Films with (110) faces that contain phosphorus: minimum direct gap, surface energy and electron affinity

In this example we look at 9 films with (110) faces that contain phosphorus. For each of them the table gives the minimum direct gap, surface energy and electron affinity, all calculated with r2SCAN using VASP 6.6.1.

| crystal | crystal structure | film | minimum direct gap (eV) | surface energy (J/m²) | electron affinity (eV) |
|---|---|---|---|---|---|
| Al2AsP(110) | Pmn2_1 | 10.2 Å | 2.2 | 0.8 | 3.7 |
| ZnSiP2(110) | I-42d | 5.7 Å | 0.5 | 1.0 | 5.2 |
| CdGeP2(110) | I-42d | 4.0 Å | 1.4 | 0.6 | 4.4 |
| CuPN2(110) | I-42d | 4.6 Å | 1.6 | 1.7 | 4.0 |
| AlInP2(110) | I-42d | 4.0 Å | 2.5 | 0.7 | 3.6 |
| GaP(110) | zinc blende | 11.5 Å | 2.1 | 0.9 | 4.2 |
| BP(110) | zinc blende | 20.8 Å | 1.7 | 2.1 | 5.1 |
| AlPO4(110) | C222_1 | 10.2 Å | 6.0 | 1.1 | 2.5 |
| AlP(110) | zinc blende | 17.4 Å | 1.8 | 1.0 | 4.4 |

Reading down the column, we find that the electron affinity is largest for ZnSiP2(110), at 5.2 eV, and smallest for AlPO4(110), at 2.5 eV. There is a clear inverse trend between the electron affinity and the minimum direct gap. On the whole, the crystals with a larger electron affinity show a smaller minimum direct gap. We should not expect the rule to hold for every pair. For AlP(110) and CuPN2(110), the electron affinity values are 4.4 eV and 4.0 eV, so AlP(110) has the larger one, but the minimum direct gap values are 1.8 eV and 1.6 eV, and the minimum direct gap of AlP(110) is larger. Among the crystals listed, 4 contain aluminium. Their electron affinity averages 3.6 eV, compared with 4.6 eV for the others.